The following table summarises the volume per atom and band gap obtained so far for 7 crystals that contain sulfur. Every value comes from a calculation with PBEsol, run in CP2K.

| crystal | volume per atom (Å³) | band gap (eV) |
|---|---|---|
| LaLuS3 (C2/m) | 23.905 | 1.6 |
| BaSr7Zn4S12 (Pm) | 23.665 | 2.3 |
| MgZn3S4 (P3m1) | 20.248 | 2.1 |
| AlAgS2 (P3m1) | 18.017 | 1.7 |
| Cr3Ag2TeSeS5 (P3) | 17.231 | 0.0 |
| CoNiSiS4 (Cm) | 15.532 | 0.0 |
| CoS (rock salt) | 12.233 | 0.0 |

On the whole, crystals with a larger band gap also tend to have a larger volume per atom, although the trend is not without exceptions. The comparison between MgZn3S4 and LaLuS3 runs the other way. Although the band gap of MgZn3S4 is larger, at 2.1 eV against 1.6 eV, its volume per atom is smaller, at 20.248 Å³ against 23.905 Å³.